For 8 sheets that contain antimony, the electron affinity, ionisation energy and band gap given here were calculated with PBE+D3, using VASP. The structural parameters on which these values rest were obtained in an earlier relaxation with PBE+D3(BJ).

```json
[
  {"crystal": "MgSbSe3", "form": "3 layers", "electron affinity (eV)": 5.0, "ionisation energy (eV)": 5.882, "band gap (eV)": 0.93},
  {"crystal": "Sb4Se3S3", "form": "single layer", "electron affinity (eV)": 4.9, "ionisation energy (eV)": 5.492, "band gap (eV)": 0.55},
  {"crystal": "Bi3SbTe6", "form": "single layer", "electron affinity (eV)": 4.3, "ionisation energy (eV)": 5.190, "band gap (eV)": 0.94},
  {"crystal": "Sb2Se3", "form": "2 layers", "electron affinity (eV)": 4.2, "ionisation energy (eV)": 4.965, "band gap (eV)": 0.73},
  {"crystal": "BiSb3Te4Se2", "form": "single layer", "electron affinity (eV)": 4.3, "ionisation energy (eV)": 4.964, "band gap (eV)": 0.70},
  {"crystal": "BiSbTe2Se", "form": "3 layers", "electron affinity (eV)": 4.5, "ionisation energy (eV)": 4.845, "band gap (eV)": 0.31},
  {"crystal": "BiSbTe3", "form": "2 layers", "electron affinity (eV)": 4.3, "ionisation energy (eV)": 4.783, "band gap (eV)": 0.46},
  {"crystal": "Sb2Te3", "form": "2 layers", "electron affinity (eV)": 4.2, "ionisation energy (eV)": 4.632, "band gap (eV)": 0.40}
]
```

In general, a larger band gap goes together with a higher ionisation energy in this set, although the relation is not strict. One departure from this pattern concerns Sb2Se3 and Sb4Se3S3. The band gap of Sb2Se3 is larger (0.73 eV against 0.55 eV), while its ionisation energy is lower (4.965 eV against 5.492 eV). A mean ionisation energy of 4.883 eV is found for the 5 entries that contain tellurium, compared with 5.446 eV for the rest of the table. With 5.882 eV, MgSbSe3 shows the highest ionisation energy of the set, while Sb2Te3, with 4.632 eV, shows the lowest.